**Crystals that contain cadmium compared by minimum direct gap, effective hole mass and effective electron mass**

This entry collects calculated values of the minimum direct gap, effective hole mass and effective electron mass for 12 crystals that contain cadmium. All calculations were carried out in VASP at the mBJ level. The structural parameters on which these values rest were obtained in an earlier relaxation with r2SCAN.

| crystal | minimum direct gap (eV) | hole mass (mₑ) | electron mass (mₑ) |
|---|---|---|---|
| Mg3Zn2CdTe6 (Pm) | 2.320 | 0.43 | 0.20 |
| Mg3Zn2CdS6 (Pm) | 3.677 | 0.85 | 0.30 |
| Mg4ZnCdO6 (Pm) | 4.314 | 1.76 | 0.39 |
| CdCS3 (R-3c) | 2.184 | 1.12 | 0.67 |
| ZnCd4Se2S3 (R3m) | 1.959 | 0.58 | 0.22 |
| ZnCd4Se5 (I-4m2) | 1.996 | 0.41 | 0.17 |
| CdZnS2 (P3m1) | 2.617 | 0.85 | 0.30 |
| Zn3CdSeS3 (R3m) | 2.993 | 0.58 | 0.25 |
| MgCdSeS (Pmm2) | 2.937 | 0.64 | 0.27 |
| Zn4CdS5 (R3m) | 3.094 | 0.81 | 0.29 |
| CdSnO3 (Pnma) | 2.774 | 2.23 | 0.28 |
| Ga2CdS4 (spinel) | 2.925 | 0.83 | 0.49 |

Of all entries, the effective hole mass is largest for CdSnO3 and smallest for ZnCd4Se5, the values being 2.23 mₑ and 0.41 mₑ respectively. Crystals with a larger effective electron mass tend, on the whole, to have a larger effective hole mass as well. The tendency does not hold for Ga2CdS4 and CdSnO3. With an effective electron mass of 0.49 mₑ, Ga2CdS4 exceeds CdSnO3 (0.28 mₑ) in this respect, but its effective hole mass of 0.83 mₑ is smaller than that of CdSnO3, which is 2.23 mₑ.